### The Fermi velocity, density of states near the Fermi level and formation energy of crystals of two elements

For 8 crystals of two elements we have calculated the Fermi velocity, density of states near the Fermi level and formation energy with PBE, using CP2K, and the results are collected in the following table.

```
crystal	structure	mean Fermi velocity (×10⁵ m/s)	DOS within 0.2 eV of the Fermi level (states/eV per atom)	formation energy (eV/atom)
LuB2	P6/mmm	6.846	0.286	-0.70
Ni3Sn	Fm-3m	4.385	0.755	-0.03
CoH	rock salt	3.545	0.600	0.08
TiAl3	Pmm2	4.394	0.665	-0.25
NbMo3	R-3m	7.364	0.493	-0.08
RuRe	CsCl type	3.788	1.826	0.56
PdSb	rock salt	10.259	0.555	-0.14
LuSi2	P6/mmm	7.004	0.546	-0.40
```

- We can see a general tendency here: where the formation energy is higher, the density of states near the Fermi level is mostly higher as well.
- Looking closely, NbMo3 and TiAl3 do not fit the pattern. The formation energy is -0.08 eV/atom for NbMo3 and -0.25 eV/atom for TiAl3, while the density of states near the Fermi level is 0.493 states/eV per atom for NbMo3 and 0.665 states/eV per atom for TiAl3, so the density of states near the Fermi level of NbMo3 is lower.
- Of the crystals in the table, RuRe has the highest formation energy, 0.56 eV/atom, and LuB2 the lowest, -0.70 eV/atom.